**Summary of maximum gap near the Fermi level and defect formation energy for point defects in crystals that contain germanium**

The maximum gap near the Fermi level and defect formation energy of 7 point defects in crystals that contain germanium were calculated with CP2K at the PBEsol level and are collected in the table.

\begin{tabular}{lrrrr}
\hline
crystal & crystal structure & defect & max. gap near the Fermi level (eV) & defect formation energy (eV) \\
\hline
Si3Ge3N8 & P-6 & Ge-on-Si antisite, cell of 28 atoms & 3.37 & 2.70 \\
ScNbGe2O8 & I-4 & Ge vacancy (site 1 of 2), cell of 23 atoms & 1.93 & 10.51 \\
CsRbGe2Br6 & Pm & Ge interstitial, cell of 31 atoms & 1.76 & 1.38 \\
SiGeSn2O8 & Pm & Sn-on-Ge antisite, cell of 48 atoms & 1.62 & 0.75 \\
SiGeSnN4 & Cc & Li interstitial, cell of 29 atoms & 1.56 & 1.77 \\
GeC3 & P-4m2 & Li interstitial, cell of 33 atoms & 1.37 & 3.92 \\
GeO2 & Pa-3 & Ge vacancy, cell of 23 atoms & 0.73 & 5.26 \\
\hline
\end{tabular}

The highest defect formation energy belongs to the Ge vacancy in ScNbGe2O8 (10.51 eV), the lowest defect formation energy to the Sn-on-Ge antisite in SiGeSn2O8 (0.75 eV). In this table there is no clear relation between defect formation energy and maximum gap near the Fermi level. Splitting the table, the 3 crystals that contain silicon give a mean defect formation energy of 1.74 eV, the remainder 5.27 eV. The defects are neutral, and their energies are for atoms exchanged with the pure elements.